# Results for crystals of space group P4/mmm: minimum optical phonon frequency, Poisson's ratio and density

We calculated the minimum optical phonon frequency, Poisson's ratio and density of 6 crystals of space group P4/mmm with SevenNet-l3i5. The runs were done in SevenNet. The table below collects the results.

| crystal | min. optical phonon at Γ (cm⁻¹) | Poisson's ratio | density (g/cm³) |
|---|---|---|---|
| Zn4Te2SeS | -117.1 | 0.31 | 6.1 |
| La2MgGeO6 | 44.5 | 0.26 | 6.5 |
| Sr2SnPbO6 | -99.1 | 0.31 | 6.7 |
| Ba2NbRuO6 | 82.8 | 0.30 | 6.8 |
| V2FeRu | 62.5 | 0.41 | 8.4 |
| Ta2MnFe | 71.5 | 0.43 | 14.0 |

- In most cases, the crystals with a higher density also have a higher minimum optical phonon frequency.
- Compare Sr2SnPbO6 with La2MgGeO6. The density is higher for Sr2SnPbO6 (6.7 g/cm³ against 6.5 g/cm³). The minimum optical phonon frequency is lower for Sr2SnPbO6 (-99.1 cm⁻¹ against 44.5 cm⁻¹).
- Sr2SnPbO6 and Ba2NbRuO6 have nearly the same density, at 6.7 g/cm³ and 6.8 g/cm³. Their minimum optical phonon frequencies differ clearly, at -99.1 cm⁻¹ and 82.8 cm⁻¹.

In the table, imaginary phonon frequencies are listed as negative values. Their presence shows that the structure is unstable as given.